# Calculated band gaps for crystals of space group Pm

For this report, 6 crystals of space group Pm were studied. Their band gaps, as calculated with PBE+D3 in CP2K, are shown in the table. Before these calculations, the crystal structures were relaxed with PBE, which is another method. It should be said that the mean atomic mass is taken from the formula and not from the calculations.

| crystal | band gap (eV) | mean atomic mass (u) |
|---|---|---|
| AlGa4In3Sb8 | 0.00 | 102 |
| Cu3Ag3Sn2 | 0.00 | 94 |
| AlGa4In3As8 | 0.00 | 78 |
| AlGa4In3P8 | 0.97 | 56 |
| Al2GaIn2P5 | 1.18 | 51 |
| AlGa4In3N8 | 0.64 | 48 |

The series AlGa4In3N8 0.64 eV, AlGa4In3P8 0.97 eV, AlGa4In3As8 0.00 eV, AlGa4In3Sb8 0.00 eV changes only one element, which moves down a group of the periodic table. The band gap does not change in a single direction along it. When the crystals are compared, those with a larger band gap usually show a lower mean atomic mass, though there may be exceptions. AlGa4In3P8 and AlGa4In3N8 go against this tendency. AlGa4In3P8 has the larger band gap of the two (0.97 eV against 0.64 eV), but its mean atomic mass (56 u) is higher than that of AlGa4In3N8 (48 u).

It is common for PBE+D3 to give band gaps that are smaller than those found in measurements.